The minimum direct gaps of 9 crystals that contain molybdenum are given below. These values come from calculations with LDA in SIESTA 5.4.2. The crystal structures were relaxed beforehand with r2SCAN+D3(BJ). Note on the mass column: it comes from the formula alone, not from the calculations.

| crystal | minimum direct gap (eV) | mean atomic mass (u) |
|---|---|---|
| WMo3S8 (Pmm2) | 1.51 | 60.7 |
| Mo4Se5S3 (Cm) | 1.43 | 72.9 |
| WMoSeS3 (Pm) | 1.53 | 75.8 |
| Mo4Se7S (R3m) | 1.41 | 80.7 |
| WMoTeS3 (Pm) | 1.51 | 83.9 |
| WMoSe3S (Pm) | 1.32 | 91.5 |
| W2Mo2Se7S (P3m1) | 1.21 | 95.4 |
| WMoSe4 (C2/m) | 1.38 | 99.3 |
| W3MoTe4S4 (P3m1) | 1.27 | 107.2 |

A tendency appears when we sort by the minimum direct gap. As the minimum direct gap becomes larger, the mean atomic mass mostly becomes lower. An example against the trend is WMoSeS3 compared with WMo3S8. With 1.53 eV against 1.51 eV, WMoSeS3 has the larger minimum direct gap. Its mean atomic mass, however, is higher: 75.8 u against 60.7 u. The largest minimum direct gap in the table belongs to WMoSeS3, at 1.53 eV. The smallest belongs to W2Mo2Se7S, at 1.21 eV.

Not every crystal in this list may be possible to make. Calculations of this kind do not answer that question. Some exist only on paper.